# Table of change in volume per atom, distance to the site's neighbours and maximum gap near the Fermi level for point defects in crystals that contain tin

The values in the following table are the change in volume per atom, distance to the site's neighbours and maximum gap near the Fermi level of 13 point defects in crystals that contain tin. I obtained them from PBEsol calculations carried out in VASP 6.6.1.

| crystal | crystal structure | defect | change in volume (%) | mean distance to neighbours (Å) | max. gap near the Fermi level (eV) |
|---|---|---|---|---|---|
| SnPb4Te5 | R-3m | Bi-doped, cell of 30 atoms | -0.209 | 3.17 | 0.29 |
| TiSn3S8 | R-3m | Br-doped, cell of 24 atoms | 1.948 | 2.84 | 0.57 |
| Cu2ZnSnSe4 | I-4 | Pb-doped, cell of 32 atoms | 0.796 | 2.71 | 0.26 |
| PtSnS | P2_13 | 12.5% I | 3.515 | 2.70 | 0.52 |
| SnC | zinc blende | Ge-doped, cell of 32 atoms | 3.886 | 2.47 | 0.26 |
| Si3Sn3N8 | P-6 | S-doped, cell of 28 atoms | 6.558 | 2.17 | 0.94 |
| Ba3Hf2SnO9 | P4/mmm | 5.56% N | 0.669 | 2.10 | 2.07 |
| Si2GeSnO8 | Cmmm | In-doped, cell of 48 atoms | 2.603 | 2.08 | 2.37 |
| CdSi2SnO7 | C2 | In-doped, cell of 33 atoms | 3.775 | 2.03 | 2.37 |
| Si3SnO8 | Pmmm | Sb-doped, cell of 36 atoms | 5.567 | 2.03 | 2.00 |
| Si5SnC6 | Cm | 8.33% B | 1.542 | 2.01 | 1.56 |
| SnSiO4 | C222_1 | Ta-doped, cell of 24 atoms | 7.974 | 1.85 | 3.06 |
| SiGeSn2O8 | C2 | Al-doped, cell of 24 atoms | 4.109 | 1.75 | 2.76 |

I compared the 6 crystals that contain oxygen with the remainder. Their mean maximum gap near the Fermi level is 2.44 eV, that of the others 0.63 eV. A larger distance to the site's neighbours mostly goes with a smaller maximum gap near the Fermi level in this table.

The tendency does not hold for Br-doped TiSn3S8 and Ge-doped SnC: with 2.84 Å the distance to the site's neighbours of Br-doped TiSn3S8 is larger than the 2.47 Å of Ge-doped SnC, while the maximum gap near the Fermi level of Br-doped TiSn3S8, 0.57 eV, is larger than that of Ge-doped SnC, 0.26 eV. In-doped Si2GeSnO8 and Si5SnC6 with 8.33% B depart from the tendency as well. Although In-doped Si2GeSnO8 has the larger distance to the site's neighbours of the two (2.08 Å versus 2.01 Å), its maximum gap near the Fermi level (2.37 eV) is larger than that of Si5SnC6 with 8.33% B (1.56 eV).